### Table of band gap, mean nearest-neighbour distance and formation energy for crystals of space group Pm that contain nitrogen

Listed here are band gap, mean nearest-neighbour distance and formation energy for 11 crystals of space group Pm that contain nitrogen. The values were obtained from calculations with rev-vdW-DF2 in VASP.

```
crystal    band gap (eV)  mean nearest-neighbour distance (Å)  formation energy (eV/atom)
B3SbN4             0.000                                1.562                     -0.5418
InB3N4             0.000                                1.566                     -0.5873
ScB3N4             0.681                                1.561                     -1.0976
B2PN               1.477                                1.559                     -0.2824
Au2C2SN2O          1.624                                1.457                      0.0959
Cu2C2SN2O          1.900                                1.419                     -0.0672
Ag2C2SN2O          1.992                                1.477                     -0.0037
AlB5N6             2.044                                1.468                     -1.1834
Al3B5N8            2.161                                1.525                     -1.0045
AlB3N4             2.743                                1.543                     -1.0960
Li2C2SN2O          4.038                                1.451                     -0.7526
```

- No monotonic trend in band gap is found down the group in the series Cu2C2SN2O 1.900 eV, Ag2C2SN2O 1.992 eV, Au2C2SN2O 1.624 eV, in which only one element is varied.
- Crystals with a larger mean nearest-neighbour distance mostly have a smaller band gap.
- An exception is seen for AlB3N4 and Au2C2SN2O: AlB3N4 has the larger mean nearest-neighbour distance of the two (1.543 Å against 1.457 Å), yet its band gap is larger (2.743 eV against 1.624 eV).
- Another exception is found for Al3B5N8 and Cu2C2SN2O. Although Al3B5N8 has the larger mean nearest-neighbour distance (1.525 Å against 1.419 Å), its band gap of 2.161 eV is larger than that of Cu2C2SN2O (1.900 eV).
- Among the listed crystals, 4 contain sulfur. Their mean band gap is 2.389 eV, compared with 1.301 eV for the rest.